### Results for shear modulus and transverse speed of sound of crystals of space group R3m

The shear modulus and transverse speed of sound of 10 crystals of space group R3m have been calculated with PET-OMAD-S, using UPET. The results are collected in the following table.

| crystal | shear modulus (GPa) | transverse speed of sound (km/s) |
|---|---|---|
| Cd2SeS | 15.2 | 1.7 |
| Al2In3P4N | 35.2 | 2.9 |
| Si7Ge | 49.1 | 4.2 |
| Cd4Te2SeS | 15.0 | 1.6 |
| In7SbAs5P | 24.6 | 2.1 |
| ZnHgTeS | 18.7 | 1.7 |
| GeSe | 26.4 | 2.1 |
| Zn3CdTeSe3 | 23.3 | 2.0 |
| YSc4In2N7 | 114.1 | 4.4 |
| TiSiC2 | 69.5 | 4.4 |

Of all entries, YSc4In2N7 has the highest shear modulus, at 114.1 GPa, while Cd4Te2SeS has the lowest, at 15.0 GPa. A tendency is seen for the shear modulus to rise with the transverse speed of sound: a higher transverse speed of sound mostly goes with a higher shear modulus. A mean shear modulus of 16.3 GPa is found for the 3 crystals that contain sulfur, compared with 48.9 GPa for the rest.